Crystals that contain copper compared by elastic constant C13, elastic constant C33, Poisson's ratio and transverse speed of sound

Each row gives one of 10 crystals that contain copper. The columns hold the elastic constant C13, elastic constant C33, Poisson's ratio and transverse speed of sound, as calculated with PBEsol in the unnamed code.

```
crystal	structure	C13 (GPa)	C33 (GPa)	Poisson's ratio	transverse speed of sound (km/s)
CuRuMo2	P4mm	200.21	422	0.3895	2.4
InCuO2	R-3m	109.11	338	0.3740	2.4
CuIr	P4/mmm	226.20	267	0.3583	2.2
Cu2PtRh	P4mm	192.02	239	0.3328	2.5
AlCu2Mo	P4/mmm	158.74	205	0.3022	3.2
NiCu2Ag	I4/mmm	150.94	199	0.3571	2.3
SrCu2S2	I4/mmm	53.64	138	0.3329	2.4
CuAgSn2	P-3m1	56.35	136	0.3373	1.9
BeCu2GeTe4	I-4	45.64	83	0.2887	2.2
La2CdCu	P4/mmm	47.49	64	0.3557	1.5
```

In this table, the elastic constant C13 tends to be higher where the elastic constant C33 is higher. Compare InCuO2 with Cu2PtRh. The elastic constant C33 of InCuO2 is higher, at 338 GPa versus 239 GPa. Its elastic constant C13, at 109.11 GPa versus 192.02 GPa, is lower all the same. CuRuMo2 has the highest elastic constant C33 in the table, at 422 GPa. La2CdCu has the lowest, at 64 GPa.